Here are 8 point defects in crystals that contain tantalum together with their density of states near the Fermi level, maximum shift of a host atom and defect formation energy. These values are calculated, not measured: the method is r2SCAN+D3(BJ), and the program is VASP 6.6.1.

```
crystal    crystal structure                                      defect  DOS within 0.4 eV of the Fermi level (states/eV per atom)  max. shift of a host atom (Å)  defect formation energy (eV)
TiTa2MoS8               Pmm2  Ta vacancy (site 2 of 2), cell of 23 atoms                                                       0.55                           0.11                           5.9
Ta2Se                 P4/nmm  Ta vacancy (8-fold site), cell of 23 atoms                                                       0.44                           0.12                           1.0
TaMoTeS3                P3m1                Ta vacancy, cell of 23 atoms                                                       0.36                           0.09                           5.8
TaWSeS3                 P3m1           Ta interstitial, cell of 25 atoms                                                       0.30                           3.06                          −0.8
TaMoSe4                P-6m2           Ta interstitial, cell of 25 atoms                                                       0.29                           0.20                           1.5
TaSnSe4                P-3m1            F interstitial, cell of 25 atoms                                                       0.28                           0.47                          −1.9
ZrTaSnSe6               P3m1           Se interstitial, cell of 37 atoms                                                       0.26                           1.18                           2.1
TaW3S8                  Pmm2   S vacancy (site 4 of 4), cell of 23 atoms                                                       0.13                           0.12                           3.1
```

Reading down the defect formation energy column, the Ta vacancy in TiTa2MoS8 has the highest value at 5.9 eV, and the F interstitial in TaSnSe4 has the lowest at −1.9 eV. Comparing the columns, crystals with a higher defect formation energy mostly have a smaller maximum shift of a host atom. A departure from this is found for the Se interstitial in ZrTaSnSe6 and the Ta vacancy in Ta2Se. Although the defect formation energy of the Se interstitial in ZrTaSnSe6 is higher (2.1 eV versus 1.0 eV), its maximum shift of a host atom is larger (1.18 Å versus 0.12 Å). These are neutral defects, and the energies count atoms as exchanged with the pure elements.